Elastic constant C33, minimum optical phonon frequency, Grüneisen parameter and transverse speed of sound of crystals of space group I4/mmm

Using UPET at the PET-OMAD-S level, we calculated the elastic constant C33, minimum optical phonon frequency, Grüneisen parameter and transverse speed of sound of 9 crystals of space group I4/mmm. The values are listed below.

```
crystal   C33 (GPa)  min. optical phonon at Γ (cm⁻¹)  Grüneisen parameter at 300 K  transverse speed of sound (km/s)
CaPd2P2         214                            78.16                          2.14                             2.838
CaRh2P2         237                           110.35                          1.95                             3.372
Ca2As           115                            90.59                          1.80                             3.114
Al3Ru2          262                           143.13                          1.75                             3.715
BaZn2Si2        116                            73.02                          2.09                             2.876
Sc3GaN4         377                           110.08                          2.75                             5.404
SrAg2Ge2        108                            50.57                          2.24                             2.149
Na2HgO2         171                           112.59                          1.34                             2.163
MoSi2           473                           274.13                          1.65                             5.003
```

If the crystals are compared in pairs, the one with the higher elastic constant C33 usually also has the higher transverse speed of sound. CaPd2P2 and Ca2As go against this tendency. The elastic constant C33 is higher for CaPd2P2 (214 GPa) than for Ca2As (115 GPa), whereas the transverse speed of sound of CaPd2P2, 2.838 km/s, is lower than that of Ca2As, 3.114 km/s.